# Calculated band gap, mean nearest-neighbour distance and formation energy for crystals that contain bismuth

Each row gives band gap, mean nearest-neighbour distance and formation energy for one of 9 crystals that contain bismuth. The numbers were calculated with r2SCAN, using the unnamed code.

| crystal | band gap (eV) | mean nearest-neighbour distance (Å) | formation energy (eV/atom) |
|---|---|---|---|
| Sn3Bi (I-42d) | 0.0 | 3.07 | 0.13 |
| GeBi2Te4 (I-4m2) | 0.0 | 3.05 | -0.06 |
| InBi (zinc blende) | 0.0 | 2.93 | -0.08 |
| In6Bi2Sb3P (Cm) | 0.0 | 2.76 | -0.17 |
| In4BiAs3 (P-43m) | 0.0 | 2.70 | -0.28 |
| ThBi (Imma) | 0.0 | 3.33 | -0.38 |
| Sr2MgCd3Bi2Sb2 (Cm) | 0.4 | 3.01 | -0.64 |
| Sr2Mg3CdBi2Sb2 (Cm) | 1.0 | 3.00 | -0.78 |
| K2BiSbO4 (C2) | 2.1 | 2.19 | -1.57 |

The highest formation energy in the table belongs to Sn3Bi, at 0.13 eV/atom. The lowest belongs to K2BiSbO4, at -1.57 eV/atom. Crystals with a higher formation energy mostly have a smaller band gap.